**Formation energy and volume per atom of crystals that contain carbon: calculated values**

Using VASP and PBEsol, we determined the formation energy and volume per atom of 9 crystals that contain carbon. The table summarizes these results.

| crystal | formation energy (eV/atom) | volume per atom (Å³) |
|---|---|---|
| Ti2NbC2N (I4mm) | -1.170 | 10.1 |
| Ta2NbC3 (Cmcm) | -0.667 | 11.0 |
| CuSbC2O6 (R-3) | -1.144 | 11.1 |
| HfMoCN (Pm) | -0.689 | 11.7 |
| TiNb5CrWC4 (Pm) | -0.470 | 12.9 |
| GeSn2C2 (R3m) | 0.567 | 17.0 |
| GeSnPb4C4 (Imm2) | 1.172 | 20.2 |
| ZnP2C (I-42d) | 0.563 | 23.6 |
| Sr2Y2P2C (P-6m2) | -0.530 | 26.3 |

The extremes of the volume per atom were 26.3 Å³ for Sr2Y2P2C and 10.1 Å³ for Ti2NbC2N. In general, a larger volume per atom went together with a higher formation energy, although not in every case. The tendency did not hold for Sr2Y2P2C compared with GeSn2C2: with a larger volume per atom (26.3 Å³ against 17.0 Å³), Sr2Y2P2C had a lower formation energy, -0.530 eV/atom against 0.567 eV/atom. A mean volume per atom of 11.3 Å³ was found for the 3 crystals that contain niobium, and one of 18.3 Å³ for the rest.